### Calculated minimum direct gap, electron affinity and ionisation energy for films that contain germanium

The following table holds calculated values of the minimum direct gap, electron affinity and ionisation energy for 11 films that contain germanium. The calculations were done with PBE+D3(BJ) in CP2K. The crystal structures had been relaxed with PBEsol before these calculations were made.

| crystal | crystal structure | film | minimum direct gap (eV) | electron affinity (eV) | ionisation energy (eV) |
|---|---|---|---|---|---|
| Ge3Sn(10-10) | P-3m1 | 14.4 Å, H-capped | 0.165 | 4.12 | 4.3 |
| Ge5Sn(010) | Imm2 | 6.2 Å, H-capped | 0.996 | 3.73 | 4.3 |
| Si2GeSnC2(11-20) | P3m1 | 3.5 Å | 0.914 | 4.20 | 4.8 |
| Na3AlGeSe(010) | Ima2 | 13.8 Å | 0.686 | 2.21 | 2.7 |
| GeSnO4(010) | Cmmm | 13.1 Å | 0.905 | 6.55 | 7.4 |
| MgGeN2(11-20) | P3m1 | 9.6 Å | 0.819 | 4.06 | 4.9 |
| Ge2SnO6(001) | C2/c | 10.6 Å | 1.144 | 6.13 | 7.3 |
| GeO2(100) | rutile | 11.1 Å | 2.062 | 6.25 | 8.3 |
| SiGeO4(001) | P2_1 | 7.0 Å | 2.950 | 5.08 | 8.0 |
| Ge2Sn(100) | C2/m | 6.3 Å, H-capped | 0.854 | 3.88 | 4.7 |
| Si2GeC(100) | Pmn2_1 | 9.9 Å | 0.559 | 4.37 | 4.7 |

Where the minimum direct gap is larger, the ionisation energy is mostly higher too. An exception is seen with Ge5Sn(010) and MgGeN2(11-20): Ge5Sn(010) has the larger minimum direct gap (0.996 eV against 0.819 eV), yet its ionisation energy (4.3 eV) is lower than that of MgGeN2(11-20) (4.9 eV). The minimum direct gap is almost equal for Si2GeSnC2(11-20) (0.914 eV) and GeSnO4(010) (0.905 eV), whereas the ionisation energy differs clearly, at 4.8 eV against 7.4 eV.